Band gap and effective electron mass for crystals that contain aluminium

This table holds calculated band gap and effective electron mass for 7 crystals that contain aluminium. The method is PBE+U, and the program is SIESTA 5.4.2. The structures used here were relaxed with PBEsol in advance.

| crystal | structure | band gap (eV) | electron mass (mₑ) |
|---|---|---|---|
| La4AlCuO8 | C2/m | 1.0 | 1.4 |
| Ba3ZrAl2O8 | Cm | 2.8 | 0.6 |
| Ba3HfAl2O8 | Cm | 2.9 | 0.5 |
| Ba3Al2SnO8 | Cm | 2.0 | 0.5 |
| LiAl5O8 | Pmna | 5.0 | 0.4 |
| LiAl10CuO16 | P2/m | 1.3 | 0.4 |
| Al5CuO8 | Pmna | 1.1 | 0.4 |

The band gap is largest for LiAl5O8, at 5.0 eV, and smallest for La4AlCuO8, at 1.0 eV. Here band gap says little about effective electron mass. The 3 crystals that contain copper have a mean band gap of 1.1 eV. The others average 3.2 eV.